**Longitudinal speed of sound, elastic constant C11, bulk modulus and transverse speed of sound of crystals of two elements**

The following table contains calculated values: the longitudinal speed of sound, elastic constant C11, bulk modulus and transverse speed of sound of 11 crystals of two elements, obtained with MACE-MPA-0 in MACE.

\begin{tabular}{lrrrrr}
\hline
crystal & structure & longitudinal speed of sound (km/s) & C11 (GPa) & bulk modulus (GPa) & transverse speed of sound (km/s) \\
\hline
SnO2 & P4\_2/mnm & 6.56 & 218.8 & 173.6 & 3.564 \\
ZrMo2 & cubic Laves & 5.40 & 228.2 & 166.9 & 2.694 \\
HoB2 & P6/mmm & 6.52 & 396.5 & 173.9 & 4.133 \\
IrSi & P2\_13 & 5.64 & 429.0 & 285.4 & 2.900 \\
YIr5 & P6/mmm & 4.61 & 329.0 & 239.1 & 2.256 \\
Ta2B & CdI2 type & 5.16 & 409.6 & 275.7 & 2.306 \\
VIr & P4/mmm & 5.35 & 475.6 & 262.0 & 2.828 \\
HfAl3 & I4/mmm & 6.13 & 210.9 & 118.3 & 3.783 \\
TiNi2 & cubic Laves & 6.28 & 254.2 & 177.9 & 3.333 \\
NbNi4 & I4/m & 5.99 & 291.0 & 207.9 & 3.074 \\
TiNb2 & CdI2 type & 4.89 & 176.2 & 139.6 & 1.844 \\
\hline
\end{tabular}

In general, a higher bulk modulus goes together with a higher elastic constant C11. NbNi4 and HoB2 form an exception: with bulk modulus values of 207.9 GPa and 173.9 GPa, the elastic constant C11 of NbNi4 (291.0 GPa) is lower than that of HoB2 (396.5 GPa). VIr shows the highest elastic constant C11 in the table (475.6 GPa), while the lowest belongs to TiNb2 (176.2 GPa).